### Crystals that contain indium compared by band gap, effective hole mass and effective electron mass

This table brings together 7 crystals that contain indium and their band gap, effective hole mass and effective electron mass. The numbers come from PBEsol+D3 calculations run in GPAW 26.7.0. The structures used here come from an earlier relaxation with r2SCAN+D3(BJ).

| crystal | band gap (eV) | hole mass (mₑ) | electron mass (mₑ) |
|---|---|---|---|
| In4SeS3 (P1) | 1.11 | 0.34 | 0.28 |
| GaInS2 (C2/m) | 1.05 | 0.32 | 0.17 |
| Ga7InSe7S (P3m1) | 0.81 | 0.26 | 0.12 |
| InB5P3N3 (Amm2) | 0.37 | 0.13 | 0.12 |
| Ga4In4Se7S (P3m1) | 0.46 | 0.40 | 0.11 |
| In4Se3S (P-6m2) | 0.40 | 0.15 | 0.08 |
| InSe (P-6m2) | 0.30 | 0.11 | 0.07 |

No crystal here goes above the effective hole mass of Ga4In4Se7S, which is 0.40 mₑ, or below that of InSe, which is 0.11 mₑ. On the whole, crystals with a larger band gap also have a larger effective hole mass, though not every pair follows this. Not every crystal fits, though. GaInS2 has a larger band gap than Ga4In4Se7S (1.05 eV against 0.46 eV), yet a smaller effective hole mass (0.32 mₑ against 0.40 mₑ). The 3 crystals that contain gallium have a mean effective hole mass of 0.33 mₑ. The others average 0.18 mₑ. With PBEsol+D3, calculated band gaps tend to come out smaller than the measured values.